Crystals with the rock-salt structure: longitudinal speed of sound, Poisson's ratio and extinction coefficient at 193 nm

Listed are 7 crystals with the rock-salt structure with their longitudinal speed of sound, Poisson's ratio and extinction coefficient at 193 nm, as calculated with r2SCAN in VASP.

```
crystal	longitudinal speed of sound (km/s)	Poisson's ratio	extinction coefficient at 193 nm
HgS	3.3	0.404	1.349
CdO	5.2	0.345	0.678
CdS	4.8	0.297	1.904
PbSe	3.4	0.260	1.408
ZrN	8.1	0.253	1.432
MgSe	5.6	0.216	2.335
MgO	9.9	0.182	0.155
```

Of the crystals listed, MgSe has the highest extinction coefficient at 193 nm (2.335) and MgO the lowest extinction coefficient at 193 nm (0.155). The Poisson's ratio and the extinction coefficient at 193 nm show no clear relation in this table.